The table lists the formation energy and volume per atom of 8 crystals of three elements, as calculated at the PBEsol level with VASP.

```
crystal                formation energy (eV/atom)  volume per atom (Å³)
PtReSb (half-Heusler)                       0.788                  19.5
CuAu2Sn (P2_1/m)                           -0.068                  17.2
In7Sb5As2 (R3m)                            -0.088                  32.8
Al6WMo (C2/m)                              -0.181                  14.9
Ga5As3N2 (C2)                              -0.275                  17.3
HgPbO3 (R-3c)                              -0.673                  14.1
LuPt4P2 (P4_2/mnm)                         -0.789                  15.8
HfTi2N3 (C2/m)                             -1.943                  10.1
```

The extremes of the volume per atom are given by In7Sb5As2 with 32.8 Å³ at the upper end and by HfTi2N3 with 10.1 Å³ at the lower end. Where the formation energy is higher, the volume per atom is mostly larger too. A departure from this tendency is seen for PtReSb and In7Sb5As2. Although the formation energy of PtReSb (0.788 eV/atom) is higher than that of In7Sb5As2 (-0.088 eV/atom), its volume per atom is smaller, at 19.5 Å³ against 32.8 Å³.